This table collects calculated band gap and ionisation energy for 11 sheets that contain gallium, obtained with r2SCAN+D3(BJ) in the unnamed plane-wave code.

| crystal | form | band gap (eV) | ionisation energy (eV) |
|---|---|---|---|
| GaTeCl | 3 layers | 2.59 | 6.810 |
| Ga2SeS | single layer | 2.61 | 6.227 |
| Ga2SnI6 | single layer | 2.61 | 6.171 |
| GaIn2Se3 | single layer | 2.17 | 6.165 |
| Ga4SeS5 | single layer | 2.47 | 6.117 |
| GaHO2 | single layer | 3.38 | 6.006 |
| GaS | 4 layers | 2.09 | 5.948 |
| Ga3InSe4 | 2 layers | 1.79 | 5.828 |
| ZnGa2S4 | single layer | 1.77 | 5.476 |
| AlGaTe2 | 2 layers | 1.71 | 5.431 |
| Al2GaTe3 | 2 layers | 1.89 | 5.154 |

Crystals with a larger band gap mostly have a higher ionisation energy as well, though not without exception. The tendency does not hold for GaHO2 and GaTeCl. With 3.38 eV against 2.59 eV, GaHO2 leads in band gap, while its ionisation energy of 6.006 eV is lower than the 6.810 eV of GaTeCl. Al2GaTe3 and ZnGa2S4 also break the tendency: Al2GaTe3 has the larger band gap, 1.89 eV compared with 1.77 eV, while its ionisation energy of 5.154 eV is lower than the 5.476 eV of ZnGa2S4. Of all entries, GaHO2 has the largest band gap, 3.38 eV, and AlGaTe2 the smallest, 1.71 eV.